# Calculated formation energy, Fermi velocity, mean nearest-neighbour distance and density of states near the Fermi level of crystals that contain silicon

Each of the 9 crystals that contain silicon below was calculated with PBEsol in VASP 6.6.1, and the table gives the resulting formation energy, Fermi velocity, mean nearest-neighbour distance and density of states near the Fermi level.

| crystal | formation energy (eV/atom) | mean Fermi velocity (×10⁵ m/s) | mean nearest-neighbour distance (Å) | DOS within 0.2 eV of the Fermi level (states/eV per atom) |
|---|---|---|---|---|
| MgSiSb2 (R3m) | 0.12 | 3.7 | 2.611 | 0.365 |
| WSi (WC type) | -0.14 | 4.9 | 2.509 | 0.322 |
| TiVSi2 (Cmmm) | -0.49 | 3.3 | 2.504 | 0.631 |
| HfTiSi (R3m) | -0.23 | 2.5 | 2.493 | 0.434 |
| HfSiGe2 (P-4m2) | 0.40 | 3.1 | 2.462 | 0.539 |
| ZrHfSiN (R3m) | -1.20 | 5.8 | 2.365 | 0.446 |
| NiRuSi2 (P4mm) | -0.56 | 2.6 | 2.333 | 0.464 |
| HfVSiC (P4/mmm) | 0.15 | 3.1 | 2.301 | 0.655 |
| Ni2Si (antifluorite) | -0.43 | 4.4 | 2.276 | 0.683 |

Crystals with a larger mean nearest-neighbour distance mostly have a lower density of states near the Fermi level, though not in every case. One case against the tendency: TiVSi2 has a mean nearest-neighbour distance of 2.504 Å and ZrHfSiN one of 2.365 Å, but the density of states near the Fermi level of TiVSi2 (0.631 states/eV per atom) is higher than that of ZrHfSiN (0.446 states/eV per atom). The density of states near the Fermi level is highest for Ni2Si (0.683 states/eV per atom) and lowest for WSi (0.322 states/eV per atom). TiVSi2 and HfTiSi have nearly the same mean nearest-neighbour distance, 2.504 Å and 2.493 Å, yet their densities of states near the Fermi level clearly differ: 0.631 states/eV per atom and 0.434 states/eV per atom.